## Crystals of space group P6_3mc that contain tellurium: maximum zone-centre phonon frequency without LO shift and mean nearest-neighbour distance

This entry collects calculated values of the maximum zone-centre phonon frequency without LO shift and mean nearest-neighbour distance for 16 crystals of space group P6_3mc that contain tellurium. All calculations were carried out in VASP at the PBEsol level.

| crystal | max. phonon at Γ, no LO shift (cm⁻¹) | mean nearest-neighbour distance (Å) |
|---|---|---|
| HgTe | 135.6 | 2.82 |
| HgPbTe2 | 138.1 | 2.89 |
| CdTe | 157.8 | 2.81 |
| HgZnTe2 | 186.5 | 2.68 |
| Zn2HgTe3 | 195.2 | 2.66 |
| ZnTe | 196.1 | 2.63 |
| Zn2CdTe3 | 196.9 | 2.66 |
| Hg2TeS | 252.7 | 2.62 |
| MgHgTe2 | 261.8 | 2.80 |
| MgTe | 275.9 | 2.79 |
| Cd2TeS | 277.4 | 2.60 |
| MgZnCdTe3 | 280.7 | 2.71 |
| MgZnTe2 | 287.8 | 2.67 |
| Zn2TeS | 323.7 | 2.40 |
| Mg2TeS | 380.9 | 2.53 |
| CuTeCN | 2168.5 | 1.57 |

The mean nearest-neighbour distance and the maximum zone-centre phonon frequency without LO shift tend to move in opposite directions: where the mean nearest-neighbour distance is larger, the maximum zone-centre phonon frequency without LO shift is mostly lower. The tendency does not hold for MgZnCdTe3 and ZnTe. With a mean nearest-neighbour distance of 2.71 Å, MgZnCdTe3 exceeds ZnTe (2.63 Å) in this respect, but its maximum zone-centre phonon frequency without LO shift of 280.7 cm⁻¹ is higher than that of ZnTe, which is 196.1 cm⁻¹. The largest mean nearest-neighbour distance in the table belongs to HgPbTe2 (2.89 Å), the smallest to CuTeCN (1.57 Å).